# Formation energy and lattice parameter a of crystals of space group P3m1 that contain phosphorus

This exercise uses 12 crystals of space group P3m1 that contain phosphorus. Their formation energy and lattice parameter a come from calculations with r2SCAN+D4 in the unnamed code. Note the mean atomic mass column. It is taken from the formula, not from the calculations.

| crystal | formation energy (eV/atom) | mean atomic mass (u) | a (Å) |
|---|---|---|---|
| GaIn2Sb2P | -0.2215 | 96 | 4.3641 |
| AlIn2AsP2 | -0.4469 | 66 | 4.1028 |
| GaIn2P3 | -0.3820 | 65 | 4.0546 |
| Al2GaAs2P | -0.5903 | 51 | 3.9516 |
| In3P2N | -0.1249 | 70 | 3.9505 |
| AlGa2AsP2 | -0.5602 | 51 | 3.8977 |
| AlSb2AsP2 | -0.0410 | 68 | 3.8461 |
| GaAlP2 | -0.6195 | 40 | 3.8412 |
| In6AsPN4 | -0.0488 | 71 | 3.7384 |
| Ga2PN | -0.3196 | 46 | 3.4992 |
| Ga6AsPN4 | -0.3505 | 48 | 3.4041 |
| Al6AsPN4 | -0.9853 | 27 | 3.3439 |

The formation energy and the mean atomic mass mostly rise together. A crystal with a higher formation energy usually has a higher mean atomic mass. The trend has exceptions. One is AlSb2AsP2. Its formation energy is -0.0410 eV/atom, above the -0.2215 eV/atom of GaIn2Sb2P. But its mean atomic mass, 68 u, is lower than the 96 u of GaIn2Sb2P.

Compare Ga2PN and AlIn2AsP2 as well. The formation energy is -0.3196 eV/atom for Ga2PN and -0.4469 eV/atom for AlIn2AsP2. The higher formation energy thus belongs to Ga2PN. Even so, the mean atomic mass of Ga2PN (46 u) is lower than that of AlIn2AsP2 (66 u). 6 crystals in the table contain aluminium. Their mean formation energy is -0.5405 eV/atom. The other crystals have a mean formation energy of -0.2412 eV/atom.